This table records the mean nearest-neighbour distance and surface energy calculated for 14 films with (0001) faces. MACE was used with MACE-MPA-0 throughout.

| crystal | crystal structure | film | mean nearest-neighbour distance (Å) | surface energy (J/m²) |
|---|---|---|---|---|
| Fe3Ni2(0001) | R-3m | 8.2 Å | 2.373 | 2.56 |
| Co(0001) | hcp | 10.1 Å | 2.441 | 2.27 |
| Ti(0001) | hcp | 16.2 Å | 2.825 | 1.87 |
| VSi2(0001) | P6_422 | 6.4 Å | 2.475 | 1.87 |
| Ti3Al(0001) | P6_3/mmc | 11.5 Å | 2.774 | 1.75 |
| Zr(0001) | hcp | 10.2 Å | 3.083 | 1.45 |
| Y2O3(0001) | R-3c | 7.6 Å | 2.173 | 1.37 |
| GaInO3(0001) | R-3 | 14.3 Å | 2.007 | 1.20 |
| In2O3(0001) | R-3c | 14.6 Å | 2.118 | 1.15 |
| Ga2O3(0001) | R-3c | 9.1 Å | 1.894 | 0.98 |
| Al(0001) | P6_3/mmc | 7.0 Å | 2.843 | 0.74 |
| La2O3(0001) | P-3m1 | 18.5 Å | 2.436 | 0.66 |
| Na3Sb(0001) | P6_3/mmc | 4.8 Å | 3.139 | 0.24 |
| Na3Bi(0001) | P6_3/mmc | 19.2 Å | 3.196 | 0.21 |

No crystal in the table had a surface energy above that of Fe3Ni2(0001), which was 2.56 J/m², or below that of Na3Bi(0001), which was 0.21 J/m². Sorting the crystals by surface energy did not bring the mean nearest-neighbour distances into any clear order.